We look at the work function and density of states near the Fermi level of 7 films with (111) faces. The numbers are calculated, not measured. The method is PBEsol, and the program is GPAW.

| crystal | crystal structure | film | work function (eV) | DOS within 0.2 eV of the Fermi level (states/eV per atom) |
|---|---|---|---|---|
| Li4Zn3Ga(111) | – | 14 Å, Ga at the surface | 4.371 | 0.309 |
| RuGe2(111) | fluorite | 13.5 Å | 4.684 | 0.653 |
| Au(111) | bcc | 7.5 Å | 4.797 | 0.263 |
| CoCu2(111) | fluorite | 12.5 Å | 4.932 | 1.630 |
| Ni3Pt2Si4(111) | – | 9 Å, Pt at the surface | 5.161 | 0.446 |
| Fe3Ni2Mo3(111) | – | 8 Å, Mo at the surface | 5.269 | 1.121 |
| Pd(111) | – | 11 Å, Pd at the surface | 5.338 | 2.210 |

The highest density of states near the Fermi level in the table is that of Pd(111). The lowest is that of Au(111). Crystals with a larger work function mostly have a higher density of states near the Fermi level as well. This is a tendency, not a strict rule. Compare Au(111) with Li4Zn3Ga(111). The work function of Au(111) is larger, 4.797 eV against 4.371 eV. But the density of states near the Fermi level of Au(111) is lower, 0.263 states/eV per atom against 0.309 states/eV per atom.